The 8 point defects in crystals that contain arsenic below are listed with their distance to the site's neighbours and substitution energy, computed by r2SCAN in GPAW.

```
crystal     crystal structure                      defect  mean distance to neighbours (Å)  substitution energy (eV)
GaIn2Sb2As               P3m1  Sn-doped, cell of 24 atoms                            2.724                       0.8
NbSiAs                 P4/nmm  Ta-doped, cell of 24 atoms                            2.695                       0.3
Al5As2P3                  R3m  Sb-doped, cell of 30 atoms                            2.586                       1.1
PtAs2                    Pa-3  Pd-doped, cell of 24 atoms                            2.512                       0.7
AlGaIn2As4               P3m1  Zn-doped, cell of 32 atoms                            2.480                       1.1
Al2SbAs                   R3m  Ge-doped, cell of 28 atoms                            2.452                       1.0
GaAlAs2                    Cm  Si-doped, cell of 32 atoms                            2.415                       2.1
GaB2As3                  P3m1   C-doped, cell of 24 atoms                            2.150                       3.0
```

Crystals with a higher substitution energy tend to have a smaller distance to the site's neighbours. The trend does not hold for Sb-doped Al5As2P3 relative to Ge-doped Al2SbAs: substitution energy 1.1 eV against 1.0 eV, distance to the site's neighbours 2.586 Å against 2.452 Å. The crystal with the higher substitution energy thus has the larger distance to the site's neighbours.

Mean substitution energy: 1.8 eV for the 4 crystals that contain gallium, 0.8 eV for the rest. The substitution energy is highest for C-doped GaB2As3 and lowest for Ta-doped NbSiAs, at 3.0 eV and 0.3 eV respectively.

Defects: neutral. Reference for exchanged atoms: the pure elements.